Distance to the site's neighbours and change in volume per atom calculated for point defects in crystals that contain germanium

Here the distance to the site's neighbours and change in volume per atom of 10 point defects in crystals that contain germanium are shown. Each value was calculated in GPAW 26.7.0, with PBE as the method.

| crystal | crystal structure | defect | mean distance to neighbours (Å) | change in volume (%) |
|---|---|---|---|---|
| Ge2Sn | P-3m1 | B-doped, cell of 24 atoms | 2.2288 | −4.123 |
| Ge2TeS | Pm | Al-doped, +0.8% biaxial strain in the (001) plane, cell of 32 atoms | 2.3908 | −2.369 |
| Si7Ge | P-43m | 12.5% Ga | 2.4153 | 0.088 |
| Si13Ge | R3m | Al-doped, cell of 42 atoms | 2.4445 | 0.619 |
| Si7Ge3 | Imm2 | 14.3% Ga | 2.4609 | 2.363 |
| Si3Ge3Sn2 | Cm | 8.33% As | 2.6341 | 0.759 |
| SiGe2Sn | P3m1 | 11.1% Sb | 2.6524 | 0.331 |
| SiGe2Sn3 | P3m1 | 12.5% P | 2.6623 | 0.287 |
| Si2Ge3Sn7 | P3m1 | 14.3% Ga | 2.6664 | −3.927 |
| NiPdGe | P4/nmm | 12.5% Fe | 2.8366 | −1.026 |

For Si7Ge3 with 14.3% Ga, the change in volume per atom is largest in the table, at 2.363 %. For B-doped Ge2Sn, it is smallest, at −4.123 %. If the distance to the site's neighbours and the change in volume per atom of the crystals are compared, no clear pattern is found.